## Results for crystals that contain nickel: formation energy and maximum atomic spin moment

Here are 15 crystals that contain nickel with their formation energy and maximum atomic spin moment, calculated with PBE+U using VASP. Only the mean atomic mass is not a result of the calculations, since it follows from the formula.

| crystal | structure | mean atomic mass (u) | formation energy (eV/atom) | max. spin moment of an atom (μB) |
|---|---|---|---|---|
| Eu9Mg5Ni4 | P4/mmm | 95.8 | -0.028 | 6.82 |
| Eu2Co3Ni9As7 | P-6 | 73.0 | -0.430 | 6.67 |
| Gd2NiPtO6 | P2_1/c | 66.4 | -2.521 | 6.84 |
| Gd2NiCu4B4 | C2/m | 61.0 | -0.213 | 6.92 |
| Cs4Ni3HgF12 | Cmmm | 56.8 | -2.485 | 1.85 |
| NiSb2O4 | P4_2/mbc | 52.3 | -1.633 | 1.79 |
| Cs2Ni2As2O7 | Imm2 | 49.6 | -1.473 | 2.05 |
| La2MnNiO6 | P2_1/c | 48.7 | -2.840 | 3.19 |
| Li2Ta2NiO7 | Cmcm | 45.5 | -2.692 | 1.80 |
| CsNiRhF6 | Imma | 45.4 | -2.368 | 1.83 |
| Ni3SnO6 | R3 | 39.1 | -1.324 | 1.71 |
| RbKNiF5 | Cmcm | 34.8 | -2.518 | 1.00 |
| NaCr3Ni2O8 | Cm | 30.3 | -1.840 | 2.96 |
| KNaNiF4 | P4/mmm | 28.1 | -2.702 | 1.82 |
| NaLiNi2O4 | Imma | 26.4 | -1.409 | 1.68 |

Where the mean atomic mass is higher, the maximum atomic spin moment tends to be larger too. Against this, NiSb2O4 has a higher mean atomic mass than NaCr3Ni2O8 (52.3 u against 30.3 u), while its maximum atomic spin moment is smaller: 1.79 μB against 2.96 μB.